Crystals that contain oxygen: computed band gaps

Calculations with r2SCAN+rVV10 in VASP 6.6.1 were carried out for 15 crystals that contain oxygen, and the resulting band gaps are collected in the table. The crystal structures had been relaxed beforehand with r2SCAN, a different method from the one used here. The mean atomic mass in the table is not a result of the calculations but follows directly from the formula.

```
crystal     structure  mean atomic mass (u)  band gap (eV)
AlGaO3            R3c                  28.9            4.8
CrTeO6         P4/mbm                  34.4            0.0
Sc2CdSnO6       P-6m2                  41.7            0.0
Sr2InPO6       P4/mmm                  41.7            0.7
Zr2HfSiO8        Amm2                  43.1            4.1
AlGaAg2O4       P-3m1                  47.1            1.5
LaCrO3           R-3c                  47.8            2.4
Sr2HfCrO6       Fm-3m                  50.2            0.0
Ba3Ti2SnO9       Cmmm                  51.4            2.7
W3MoO12          Pmm2                  52.5            0.6
WSnO5            I4mm                  54.6            2.6
MgCdSn2O4          Pm                  54.8            0.8
CdSnO3            R32                  55.8            1.0
MgHf2O5          Cmcm                  57.7            5.4
CsLaSn2O6      P4/mmm                  60.5            1.6
```

When only the 3 crystals that contain hafnium are considered, the mean band gap is 3.2 eV. The rest average 1.6 eV. No consistent tendency linking band gap to mean atomic mass can be made out from these data.